Using UPET with PET-OMat-S, the transverse speed of sound and shear modulus were computed for 14 crystals of three elements. The table below summarises the results.

| crystal | transverse speed of sound (km/s) | shear modulus (GPa) |
|---|---|---|
| PdPt3Bi8 (R-3) | 1.17 | 16.77 |
| Ag5AuSn2 (Pmm2) | 1.18 | 14.37 |
| Ag2PtIr (P4/mmm) | 1.63 | 41.05 |
| Zr2ZnPd (P4/mmm) | 1.82 | 25.99 |
| CoPtB2 (I-4m2) | 1.85 | 41.52 |
| LaPr3Mg8 (P-4m2) | 1.96 | 14.56 |
| Zn3Ni3Ge2 (Pm) | 1.97 | 32.10 |
| Fe2RuSn3 (Imma) | 2.47 | 51.54 |
| Co2CuPt (Pmmm) | 2.55 | 81.66 |
| Co4NiRh (P3m1) | 3.29 | 103.10 |
| Mn2Co5Pt (P4/mmm) | 3.30 | 118.70 |
| FeSeS (P2/m) | 4.08 | 101.35 |
| TaNbN2 (Cmc2_1) | 4.41 | 221.22 |
| SiGe5C4 (Cm) | 4.49 | 108.63 |

Of the crystals in the table, TaNbN2 had the highest shear modulus, at 221.22 GPa, and Ag5AuSn2 the lowest, at 14.37 GPa. The shear modulus and the transverse speed of sound generally rose together: a higher shear modulus mostly went with a higher transverse speed of sound. This tendency did not hold for Ag2PtIr and LaPr3Mg8. Although Ag2PtIr had the higher shear modulus (41.05 GPa against 14.56 GPa), its transverse speed of sound of 1.63 km/s was lower than the 1.96 km/s of LaPr3Mg8.